The table lists the maximum shift of a host atom, outward shift of the neighbours and defect formation energy of 7 hydrogen vacancies, calculated with PET-OMat-S+D3(BJ) in UPET.

| crystal | crystal structure | defect | max. shift of a host atom (Å) | mean outward shift of neighbours (Å) | defect formation energy (eV) |
|---|---|---|---|---|---|
| LiH2N | I-4 | H vacancy (site 1 of 2), cell of 63 atoms | 0.62 | 0.03 | 2.395 |
| Sr2FeH6 | Fm-3m | H vacancy, cell of 35 atoms | 0.06 | 0.02 | 1.639 |
| LuHS | P4/nmm | H vacancy, cell of 23 atoms | 0.07 | 0.00 | 1.350 |
| CsCaH3 | cubic perovskite | H vacancy, cell of 39 atoms | 0.12 | 0.12 | 1.167 |
| LiH3CS3 | Pna2_1 | H vacancy (site 3 of 3), cell of 63 atoms | 1.04 | 0.54 | 1.140 |
| AlH3 | Fd-3m | H vacancy, cell of 63 atoms | 0.25 | 0.25 | 0.993 |
| KLaZnH6 | P3m1 | H vacancy (site 2 of 2), cell of 53 atoms | 0.22 | 0.19 | 0.922 |

Across the table, maximum shift of a host atom and outward shift of the neighbours largely rise together. The H vacancy in LiH2N and the H vacancy in KLaZnH6 do not follow this: the H vacancy in LiH2N has the larger maximum shift of a host atom (0.62 Å against 0.22 Å), but its outward shift of the neighbours is smaller (0.03 Å against 0.19 Å). The H vacancy in LiH3CS3 marks the upper end of the maximum shift of a host atom range with 1.04 Å, and the H vacancy in Sr2FeH6 the lower end with 0.06 Å. The defects are neutral, and their energies are for atoms exchanged with the pure elements.